Crystals of space group I-4m2: elastic constant C44 and heat capacity at 300 K

For 15 crystals of space group I-4m2 I ran PBEsol calculations in VASP. The table gives the resulting elastic constant C44 and heat capacity at 300 K.

| crystal | C44 (GPa) | isobaric heat capacity at 300 K (J/(K·mol of atoms)) |
|---|---|---|
| B3AsN2 | 250.2 | 13 |
| GaIn2N3 | 93.2 | 19 |
| Ga3AsN2 | 76.0 | 21 |
| AlGa2P2N | 68.3 | 21 |
| Ge5C | 67.7 | 22 |
| AlGa2AsP2 | 60.1 | 22 |
| Ge5Sn | 47.8 | 23 |
| Ga3SbAs2 | 45.6 | 24 |
| Zn2CdO3 | 40.5 | 21 |
| AlGa2Sb3 | 38.3 | 24 |
| Zn2HgSe2S | 32.0 | 24 |
| BeCd2Se3 | 25.5 | 23 |
| ZnCd2Te3 | 22.8 | 24 |
| Cd2HgSe3 | 22.1 | 24 |
| CdHg2Te3 | 19.9 | 25 |

Where the elastic constant C44 is higher, the heat capacity at 300 K is mostly lower. Ga3SbAs2 and BeCd2Se3 go against this. Ga3SbAs2 has the higher elastic constant C44 (45.6 GPa against 25.5 GPa), yet its heat capacity at 300 K is higher: 24 J/(K·mol of atoms) against 23 J/(K·mol of atoms). Ge5C and Zn2CdO3 break the tendency too. Ge5C has the higher elastic constant C44 (67.7 GPa against 40.5 GPa), yet its heat capacity at 300 K is higher (22 J/(K·mol of atoms) against 21 J/(K·mol of atoms)). Crystals that contain nitrogen (4 of them) show a mean elastic constant C44 of 121.9 GPa. The others show 38.4 GPa. The elastic constant C44 is highest for B3AsN2, with 250.2 GPa, and lowest for CdHg2Te3, with 19.9 GPa.